**Computed maximum gap near the Fermi level and defect formation energy, oxygen interstitials**

Below are the maximum gap near the Fermi level and defect formation energy for 8 oxygen interstitials. All values are my own calculations, done with r2SCAN in the unnamed plane-wave code.

```
crystal	crystal structure	defect	max. gap near the Fermi level (eV)	defect formation energy (eV)
CaF2	Pnma	O interstitial, cell of 25 atoms	4.799	3.21
HfSiO4	Pmn2_1	O interstitial, cell of 49 atoms	3.421	2.06
Zn2Cd2HgS5	R3m	O interstitial, cell of 31 atoms	0.923	0.04
MgZn2Cd3O6	P3m1	O interstitial, cell of 37 atoms	0.628	0.99
Y4Te4SeS	Imm2	O interstitial, cell of 31 atoms	0.953	-3.85
MgO	wurtzite	O interstitial, cell of 37 atoms	4.037	1.50
Al2O3	R-3c	O interstitial, cell of 41 atoms	5.766	9.51
Ga3PO7	R3m	O interstitial, cell of 34 atoms	3.125	2.32
```

The O interstitial in Al2O3 has the largest maximum gap near the Fermi level in the table, 5.766 eV, and the O interstitial in MgZn2Cd3O6 has the smallest maximum gap near the Fermi level, 0.628 eV. As a rule in this table, a larger maximum gap near the Fermi level goes together with a higher defect formation energy. One pair that does not fit is the O interstitial in Y4Te4SeS (maximum gap near the Fermi level 0.953 eV, defect formation energy -3.85 eV) and the O interstitial in MgZn2Cd3O6 (maximum gap near the Fermi level 0.628 eV, defect formation energy 0.99 eV). The maximum gap near the Fermi level of the O interstitial in Y4Te4SeS is larger, and still its defect formation energy is lower.

I treat the defects as neutral and take the energies for exchange of atoms with the pure elements.